For 9 crystals that contain mercury the calculated elastic constants C13 are given below. The calculations used PET-OMAD-S and were run in UPET. The mean atomic mass is fixed by the formula and is not an output of the calculations.

```
crystal     structure  C13 (GPa)  mean atomic mass (u)
Zn6CdHgS8        P3m1         45                 60.11
Mg3ZnHg2S6       P3m1         44                 60.99
Zn3CdHgS5         R3m         45                 66.94
NaSc2HgTe4     P4/mmm         31                102.99
GaHgSe2          R-3m         50                107.06
HgBiS2           P3m1         49                118.42
In2HgTe4        I-42m         20                134.38
HfGaHg          P-6m2         84                149.60
HgPb2Te3        P-3m1         37                166.30
```

Across these crystals, the elastic constant C13 does not follow the mean atomic mass in any obvious way. The elastic constant C13 is highest for HfGaHg, with 84 GPa, and lowest for In2HgTe4, with 20 GPa.